### Overview of formation energy, maximum atomic spin moment and degree of spin polarisation near the Fermi level in crystals that contain aluminium

We ran PBE calculations in GPAW for 6 crystals that contain aluminium, and the table shows the resulting formation energy, maximum atomic spin moment and degree of spin polarisation near the Fermi level.

```
crystal    structure  formation energy (eV/atom)  max. spin moment of an atom (μB)  degree of spin polarisation (%)
La2AlRuO6        R-3                       -2.64                             0.715                             92.8
AlCdCoRu        P4mm                       -0.06                             0.902                             48.0
CrAlNi6       P4/mmm                       -0.23                             1.576                             60.6
AlCoCuRh       F-43m                       -0.30                             0.997                             76.8
V3Al           Pm-3n                       -0.14                             0.276                              2.0
AlNi6Ru       P4/mmm                       -0.15                             1.311                             22.1
```

The degree of spin polarisation near the Fermi level mostly runs against the formation energy: when the formation energy is higher, the degree of spin polarisation near the Fermi level is usually lower. An example that goes the other way: the formation energy of AlCdCoRu (-0.06 eV/atom) is higher than that of V3Al (-0.14 eV/atom), and still AlCdCoRu has a higher degree of spin polarisation near the Fermi level, 48.0 % compared with 2.0 %.